## Calculated band gap and formation energy of crystals that contain lithium

For 19 crystals that contain lithium we collect here the band gap and formation energy, obtained from calculations with PBEsol in Quantum ESPRESSO. Only the mean atomic mass is not a calculated quantity here. It is determined by the chemical formula.

\begin{tabular}{lrrrr}
\hline
crystal & structure & band gap (eV) & formation energy (eV/atom) & mean atomic mass (u) \\
\hline
LiHC2O2 & P-1 & 3.12 & -1.09 & 10.66 \\
Li2CO3 & P2\_1/m & 4.90 & -1.93 & 12.31 \\
LiMgN & Pnma & 2.30 & -0.72 & 15.08 \\
Li2TiO3 & Immm & 2.13 & -2.72 & 18.29 \\
Ca4LiB3N6 & Im-3m & 2.18 & -1.24 & 20.27 \\
KLi4NbO5 & P-1 & 4.03 & -2.29 & 21.80 \\
Li2ZnO2 & P-3m1 & 3.08 & -1.68 & 22.25 \\
LiVF4 & I4\_1md & 0.00 & -2.95 & 22.31 \\
LiMnO2 & P-1 & 0.94 & -1.92 & 23.47 \\
Li16TaNbP8O & R3 & 1.78 & -0.82 & 24.03 \\
Li2CoNiO4 & C2/m & 0.00 & -1.46 & 24.44 \\
Li2NbAgO4 & P-6m2 & 0.00 & -1.62 & 34.83 \\
Li2PdS2 & Immm & 0.60 & -0.89 & 36.88 \\
LiYCu2P2 & P-3m1 & 0.00 & -0.86 & 47.48 \\
BaLiCuO2 & P-4m2 & 1.95 & -1.68 & 47.96 \\
Li3Ta & Cu3Au type & 0.00 & 0.92 & 50.44 \\
BaLi4La & F-43m & 0.00 & 0.11 & 50.67 \\
Li2PdSe2 & Immm & 0.29 & -0.77 & 55.65 \\
LiAg3 & P6\_3/mmc & 0.00 & -0.13 & 82.64 \\
\hline
\end{tabular}

Crystals with a larger band gap mostly show a lower mean atomic mass, even if a few do not follow this pattern. A counterexample is provided by BaLiCuO2 and LiVF4. With a band gap of 1.95 eV, BaLiCuO2 lies above LiVF4 at 0.00 eV, but its mean atomic mass, at 47.96 u, is higher than the 22.31 u found for LiVF4.

Likewise, Li2PdSe2 and Li2CoNiO4 do not follow the general pattern: the band gap is larger for Li2PdSe2 (0.29 eV) than for Li2CoNiO4 (0.00 eV), while the mean atomic mass is higher for Li2PdSe2 (55.65 u) than for Li2CoNiO4 (24.44 u). The 10 crystals that contain oxygen have a mean band gap of 2.19 eV, the others one of 0.60 eV.

As a rule, the band gaps from PBEsol fall below those found in measurements.